### A survey of density of states near the Fermi level, substitution energy, change in volume per atom and distance to the site's neighbours in tantalum-doped crystals

This table gathers the density of states near the Fermi level, substitution energy, change in volume per atom and distance to the site's neighbours of 6 tantalum-doped crystals, all computed at the r2SCAN level with GPAW.

```
crystal  crystal structure                      defect  DOS within 0.4 eV of the Fermi level (states/eV per atom)  substitution energy (eV)  change in volume (%)  mean distance to neighbours (Å)
ZrVC2                 R-3m  Ta-doped, cell of 28 atoms                                                        0.4                    −0.801                 1.664                            2.196
Ti                     fcc  Ta-doped, cell of 27 atoms                                                        1.5                     0.191                 0.212                            2.913
NbAlRu2            Heusler  Ta-doped, cell of 32 atoms                                                        0.1                    −0.295                −0.024                            2.666
NbSiAs              P4/nmm  Ta-doped, cell of 24 atoms                                                        0.2                     0.299                −0.054                            2.695
NbWC                P4/nmm  Ta-doped, cell of 24 atoms                                                        0.5                    −0.040                −0.110                            2.231
ZrHf2Al               Pmm2  Ta-doped, cell of 32 atoms                                                        0.8                     0.373                −0.788                            3.060
```

A higher substitution energy usually goes along with a smaller change in volume per atom, although the pattern is not strict. One departure from the rule concerns Ta-doped Ti and Ta-doped NbAlRu2. Although Ta-doped Ti has the higher substitution energy (0.191 eV, compared with −0.295 eV), its change in volume per atom of 0.212 % is larger than the −0.024 % of Ta-doped NbAlRu2. The defect energies apply to neutral defects, with atoms exchanged with the pure elements.